The table below lists the longitudinal speed of sound and band gap of 13 crystals of space group Pm-3m, all calculated with PBEsol in Quantum ESPRESSO 7.5.

```
crystal   longitudinal speed of sound (km/s)  band gap (eV)
Cs3RbF4                                 3.00            5.3
Cs3KF4                                  3.13            5.2
Cs3NaF4                                 3.17            4.4
Na4Br3Cl                                3.60            4.2
K3SF                                    4.60            2.5
Ca4Se3O                                 5.42            1.9
SrPb3Se4                                3.44            0.3
La4AsP3                                 4.96            0.0
CaB6                                   10.32            0.0
La4BiSb3                                3.75            0.0
Zr4P3N                                  6.81            0.0
ScHf3N4                                 6.67            0.0
La4Bi3Sb                                3.45            0.0
```

The highest longitudinal speed of sound here belongs to CaB6, at 10.32 km/s. The lowest longitudinal speed of sound belongs to Cs3RbF4, at 3.00 km/s. Crystals with a higher longitudinal speed of sound mostly have a smaller band gap, though not in every case. Ca4Se3O doesn't fit that tendency. Its longitudinal speed of sound is higher than that of La4Bi3Sb (5.42 km/s against 3.45 km/s), yet its band gap is larger (1.9 eV against 0.0 eV). Look at Cs3NaF4 3.17 km/s, Cs3KF4 3.13 km/s, Cs3RbF4 3.00 km/s: one element changes down a group, and the longitudinal speed of sound decreases every time. The mean longitudinal speed of sound is 3.10 km/s among the 3 crystals that contain caesium and 5.30 km/s among the remaining ones.